**Calculated values of density and volume per atom across crystals of space group Amm2**

For 13 crystals of space group Amm2, we calculated the density and volume per atom with PBEsol, using the unnamed plane-wave code, and the results are collected in the table below. The mean atomic mass is included for reference and is obtained from the formula alone, not from the calculations.

| crystal | density (g/cm³) | volume per atom (Å³) | mean atomic mass (u) |
|---|---|---|---|
| BaSrTi2O6 | 5.66 | 12.226 | 41.67 |
| Ti3Nb3Si4 | 5.84 | 15.190 | 53.47 |
| Al2Ga2As3N | 4.66 | 19.260 | 54.02 |
| Al6Cu3IrRu4 | 8.63 | 13.043 | 67.79 |
| Y2Mn2AlSb | 5.94 | 20.339 | 72.74 |
| Ta2Co4Si3Ge | 9.90 | 12.661 | 75.45 |
| TaAlCu | 10.59 | 14.193 | 90.49 |
| GaCu2Ag4Sn | 9.74 | 15.925 | 93.38 |
| Ga3Au | 9.58 | 17.601 | 101.53 |
| InPdSn | 9.07 | 20.745 | 113.32 |
| Au2SiSbP | 9.00 | 21.199 | 114.95 |
| Au4SiPbAs2P2 | 10.12 | 20.269 | 123.50 |
| Au4SiPbSb2P2 | 9.65 | 22.857 | 132.86 |

In general, the mean atomic mass is higher where the volume per atom is larger, although the trend is not strict. The trend does not hold for Al2Ga2As3N and TaAlCu. Although the volume per atom of Al2Ga2As3N, 19.260 Å³, is larger than that of TaAlCu, 14.193 Å³, its mean atomic mass is lower, at 54.02 u against 90.49 u. The same kind of exception also appears for Ti3Nb3Si4 and Ta2Co4Si3Ge, where the larger volume per atom belongs to Ti3Nb3Si4 (15.190 Å³ against 12.661 Å³) and yet the mean atomic mass of Ti3Nb3Si4 is lower, at 53.47 u compared with 75.45 u for Ta2Co4Si3Ge. The 3 crystals that contain antimony have a mean volume per atom of 21.465 Å³, while the others average 16.111 Å³.